### Values of degree of spin polarisation near the Fermi level, net spin moment per atom and density of states near the Fermi level obtained for crystals that contain selenium

The following table contains the degree of spin polarisation near the Fermi level, net spin moment per atom and density of states near the Fermi level of 6 crystals that contain selenium. These values were obtained by calculation with TPSS, run in VASP 6.6.1. Before these calculations, the structures had been relaxed using PBEsol. No calculation was needed for the mean atomic mass, which was derived from the formula of each crystal. These calculations did not show whether all of the crystals could actually be made, and some of them existed only on paper.

| crystal | structure | degree of spin polarisation (%) | net moment per atom (μB) | DOS within 0.2 eV of the Fermi level (states/eV per atom) | mean atomic mass (u) |
|---|---|---|---|---|---|
| VAlSe2O2 | Cmmm | 61.58 | 0.233 | 0.51 | 44.6 |
| VCuSeO | Pmm2 | 65.43 | 0.449 | 0.52 | 52.4 |
| FeHSe2 | Cmcm | 22.95 | 0.139 | 0.59 | 53.7 |
| VCuSeS | Pmm2 | 99.93 | 0.500 | 0.27 | 56.4 |
| VSe | NiAs type | 31.01 | 1.062 | 0.59 | 65.0 |
| VCuTeSe | Pmm2 | 99.86 | 0.500 | 0.30 | 80.3 |

The degree of spin polarisation near the Fermi level and the density of states near the Fermi level generally moved in opposite directions: a higher degree of spin polarisation near the Fermi level mostly went with a lower density of states near the Fermi level. One exception was VCuSeO, whose degree of spin polarisation near the Fermi level of 65.43 % was higher than the 61.58 % of VAlSe2O2, while its density of states near the Fermi level, 0.52 states/eV per atom, was higher than that of VAlSe2O2, 0.51 states/eV per atom. The 3 crystals that contain copper had a mean degree of spin polarisation near the Fermi level of 88.41 %, compared with 38.51 % for the others.